# Results for crystals of space group P4/mmm: longitudinal speed of sound, Poisson's ratio, volume per atom and elastic constant C33

We report the longitudinal speed of sound, Poisson's ratio, volume per atom and elastic constant C33 of 17 crystals of space group P4/mmm. All values were computed with PBEsol in VASP.

| crystal | longitudinal speed of sound (km/s) | Poisson's ratio | volume per atom (Å³) | C33 (GPa) |
|---|---|---|---|---|
| NbWC2 | 7.31 | 0.2576 | 10.597 | 783 |
| LiTiO2 | 9.56 | 0.2371 | 8.471 | 609 |
| TaCo2Rh | 6.02 | 0.2680 | 12.499 | 410 |
| NaLaHf2O6 | 6.26 | 0.2900 | 13.413 | 374 |
| SrHf2SnO6 | 6.18 | 0.2757 | 13.733 | 367 |
| Ga2CoRu | 5.86 | 0.3003 | 12.457 | 323 |
| AlCuRh2 | 5.91 | 0.3200 | 12.812 | 293 |
| NiPd2Sn | 5.02 | 0.3224 | 14.694 | 259 |
| FeNiSi4 | 7.42 | 0.3399 | 12.740 | 240 |
| Ti3AlRu2 | 6.36 | 0.3042 | 14.616 | 191 |
| CaCuO2 | 6.83 | 0.2775 | 11.529 | 190 |
| Zr2NiAg | 4.47 | 0.3804 | 17.374 | 173 |
| Y2GaAg | 4.26 | 0.2971 | 22.443 | 109 |
| Hg4TeSe2S | 3.06 | 0.3580 | 23.572 | 107 |
| CsZn4AsN2 | 3.91 | 0.3063 | 17.128 | 88 |
| TlCu4S3 | 3.49 | 0.3632 | 16.738 | 74 |
| NaAgBr2 | 3.22 | 0.3476 | 23.983 | 63 |

NbWC2 has the highest elastic constant C33 in the table, at 783 GPa. NaAgBr2 has the lowest, at 63 GPa. A larger volume per atom usually goes with a lower elastic constant C33 in this set. Compare SrHf2SnO6 with CaCuO2. The volume per atom is larger for SrHf2SnO6 (13.733 Å³ against 11.529 Å³). The elastic constant C33 is higher for SrHf2SnO6 (367 GPa against 190 GPa).